The following table contains calculated values of formation energy and volume per atom for 10 crystals of three elements. The calculations were carried out in MACE with MACE-MPA-0.

```
crystal   structure  formation energy (eV/atom)  volume per atom (Å³)
ZnSnO3          R32                     −1.6614                  11.8
CrMoP2        P-6m2                     −0.5621                  13.5
Sc2GeTe4      I-4m2                     −0.8343                  29.6
GeCO4            Cc                     −1.3399                  13.1
Co4CuPd      P4/mmm                      0.7189                  15.0
Al3NO3         R-3m                     −2.6384                   9.3
ZnCO3          R-3c                     −1.5805                   9.9
Mn2AlGa2       Cmmm                     −0.1273                  14.2
InCuPd2      P4/mmm                     −0.3991                  15.8
Li2InCd       F-43m                     −0.3009                  19.2
```

The lowest formation energy in this set, −2.6384 eV/atom, belongs to Al3NO3, and the highest formation energy, 0.7189 eV/atom, belongs to Co4CuPd. It can be seen that formation energy and volume per atom mostly rise together: the crystals with a higher formation energy usually have a larger volume per atom. Not all crystals follow the trend, as Mn2AlGa2 and Sc2GeTe4 show. The formation energy is higher for Mn2AlGa2 (−0.1273 eV/atom versus −0.8343 eV/atom), but the volume per atom of Mn2AlGa2, 14.2 Å³, is smaller than that of Sc2GeTe4, 29.6 Å³.